**Calculated density, formation energy and mean nearest-neighbour distance of crystals of space group P6_3/m**

I ran SevenNet-0 calculations in SevenNet for 7 crystals of space group P6_3/m, and the table below gives the density, formation energy and mean nearest-neighbour distance that came out of them. The mean atomic mass is listed only for reference, since it follows from the formula rather than from the calculations.

| crystal | mean atomic mass (u) | density (g/cm³) | formation energy (eV/atom) | mean nearest-neighbour distance (Å) |
|---|---|---|---|---|
| Si3Sb4 | 81.61 | 4.2 | 0.35 | 2.6393 |
| Ge3As4 | 73.94 | 4.7 | 0.14 | 2.5302 |
| Nb3S4 | 58.14 | 4.9 | -1.10 | 2.4880 |
| Sn3N4 | 58.88 | 5.6 | 0.24 | 2.0587 |
| Ge3N4 | 39.13 | 5.1 | -0.12 | 1.8523 |
| Si3N4 | 20.04 | 3.1 | -1.15 | 1.7444 |
| SiAs2O7 | 28.99 | 3.6 | -1.56 | 1.7184 |

The mean atomic mass follows the mean nearest-neighbour distance fairly well, in the sense that crystals whose mean nearest-neighbour distance is larger mostly have a higher mean atomic mass too. An example that does not follow the pattern is Nb3S4, whose mean nearest-neighbour distance of 2.4880 Å exceeds the 2.0587 Å of Sn3N4, while the mean atomic mass of Nb3S4 (58.14 u) is lower than that of Sn3N4 (58.88 u). With each step down the group for the one element that changes, the mean nearest-neighbour distance increases, as the series Si3N4 1.7444 Å, Ge3N4 1.8523 Å, Sn3N4 2.0587 Å shows.